## Density, volume per atom, Young's modulus and formation energy across crystals of space group P2/m

Calculations with PET-OMat-S, run in UPET 0.3.1, supply the density, volume per atom, Young's modulus and formation energy of the 17 crystals of space group P2/m in the table.

| crystal | density (g/cm³) | volume per atom (Å³) | Young's modulus (GPa) | formation energy (eV/atom) |
|---|---|---|---|---|
| Sn4Te2SeS | 5.92 | 29.47 | 57.18 | −0.3505 |
| Ba2Mg3Zr2Co2 | 4.70 | 25.45 | 50.75 | 0.1050 |
| ZrNb7N8 | 7.90 | 11.21 | 261.41 | −1.0433 |
| LiPdPt3 | 15.59 | 14.88 | 184.46 | −0.3300 |
| FeNi2Pt3 | 15.87 | 13.23 | 248.13 | −0.1609 |
| Pb6Te2SeS3 | 7.63 | 30.34 | 59.67 | −0.4727 |
| MnFe7 | 8.21 | 11.27 | 210.13 | 0.0229 |
| Fe3Ni5 | 9.16 | 10.45 | 292.44 | −0.0236 |
| NiPdRu2Si8 | 5.46 | 15.01 | 98.17 | −0.3141 |
| HfTiN2 | 9.82 | 10.75 | 359.86 | −1.7840 |
| CrMoAs4 | 6.75 | 18.35 | 154.09 | −0.0476 |
| Co4NiCu2Ir | 10.89 | 11.70 | 218.61 | 0.1297 |
| Ti2CoRuSi8 | 4.37 | 15.22 | 163.18 | −0.3325 |
| Hf4Si3Ge | 9.98 | 18.12 | 107.86 | −0.4610 |
| MnFe2Co | 8.27 | 11.32 | 203.16 | 0.0491 |
| Ge4Te2SeS | 5.62 | 24.25 | 76.08 | −0.1165 |
| Pb4Te2SeS | 7.78 | 31.88 | 55.51 | −0.4723 |

The volume per atom and the Young's modulus mostly move in opposite directions in this table. One exception involves FeNi2Pt3 and MnFe7. Although FeNi2Pt3 has the larger volume per atom, with 13.23 Å³ against 11.27 Å³, its Young's modulus of 248.13 GPa is higher than that of MnFe7, 210.13 GPa. Down one group of the periodic table, with only one element changing, the Young's modulus falls at each step: Ge4Te2SeS 76.08 GPa, Sn4Te2SeS 57.18 GPa, Pb4Te2SeS 55.51 GPa.